Table of formation energy, lattice parameter c and density, crystals of space group C222 that contain tellurium

This table holds calculated formation energy, lattice parameter c and density for 7 crystals of space group C222 that contain tellurium. The calculations used PET-MAD-S 1.6 as implemented in UPET 0.3.1. Mean atomic mass: from the formula, not computed.

```
crystal       formation energy (eV/atom)  c (Å)  density (g/cm³)  mean atomic mass (u)
Mg4Cd5HgTe10                       -0.75  6.527            5.127                106.79
Zn3Te2S                            -0.69  5.876            5.290                 80.57
Sc4GeSnTe8                         -0.98  8.433            5.434                 99.43
Zn3Te2Se                           -0.67  5.964            5.537                 88.39
MgZnHgTe3                          -0.62  6.325            5.744                112.18
Mg2CdHg2Te5                        -0.63  6.540            5.745                120.02
Ge2BiSb3Te8                         0.00  8.677            6.377                124.31
```

- Of all entries, Ge2BiSb3Te8 shows the largest lattice parameter c (8.677 Å) and Zn3Te2S the smallest lattice parameter c (5.876 Å).
- In most cases, the mean atomic mass is higher where the lattice parameter c is larger.
- One case against the trend: for Sc4GeSnTe8 the lattice parameter c is 8.433 Å and the mean atomic mass is 99.43 u, for MgZnHgTe3 the lattice parameter c is 6.325 Å and the mean atomic mass is 112.18 u. The larger lattice parameter c here comes with the lower mean atomic mass.
- Mean lattice parameter c: 6.055 Å for the 3 crystals that contain zinc, 7.544 Å for the rest.